For 19 phosphorus-doped crystals we computed the density of states near the Fermi level and distance to the site's neighbours with LDA in VASP, and the results are collected in the table.

```
crystal	crystal structure	defect	DOS within 0.4 eV of the Fermi level (states/eV per atom)	mean distance to neighbours (Å)
Si5Sn3	R3m	P-doped, +1.6% biaxial strain in the (0001) plane, cell of 32 atoms	0.116	2.4622
GaInSbAs	P3m1	P-doped, cell of 36 atoms	0.147	2.4909
SiGe2C	R3m	P-doped, cell of 28 atoms	0.164	2.3017
NbW2C2N	P3m1	P-doped, cell of 24 atoms	0.197	2.3200
GaIn5As3N3	P31m	P-doped, cell of 36 atoms	0.214	2.4313
SrNbO3	P4/mbm	P-doped, cell of 30 atoms	0.235	2.2597
HfTaC2	P4/mmm	P-doped, cell of 32 atoms	0.250	2.4139
Nb3B2	P4/mbm	P-doped, cell of 30 atoms	0.297	2.0307
Hf2InC	P6_3/mmc	P-doped, cell of 32 atoms	0.309	2.4010
Sc2ZrAs2Se2	Pmmm	P-doped, cell of 28 atoms	0.370	2.5869
TaNb2CN2	C2	P-doped, +2.4% biaxial strain in the (100) plane, cell of 24 atoms	0.371	2.3591
MoSiC2	P3m1	P-doped, cell of 32 atoms	0.382	2.2954
TaNbCN	R3m	P-doped, cell of 28 atoms	0.383	2.4111
PdTeSe	P3m1	P-doped, cell of 27 atoms	0.389	2.4525
TiNb3Al2C2	P3m1	P-doped, cell of 32 atoms	0.402	2.2967
CdCoSb2S2	Pm	P-doped, cell of 24 atoms	0.406	2.4400
TaMoTeSe3	P3m1	P-doped, cell of 24 atoms	0.451	2.4082
VC	rock salt	P-doped, cell of 32 atoms	0.495	2.2483
LaSe	rock salt	P-doped, cell of 32 atoms	0.564	2.9173
```

- The density of states near the Fermi level spans the range from 0.116 states/eV per atom for P-doped Si5Sn3 to 0.564 states/eV per atom for P-doped LaSe.
- We looked for a trend between the density of states near the Fermi level and the distance to the site's neighbours here and found none worth stating.
- If we split the table into the 4 crystals that contain selenium and the rest, the mean density of states near the Fermi level comes out at 0.444 states/eV per atom and 0.291 states/eV per atom respectively.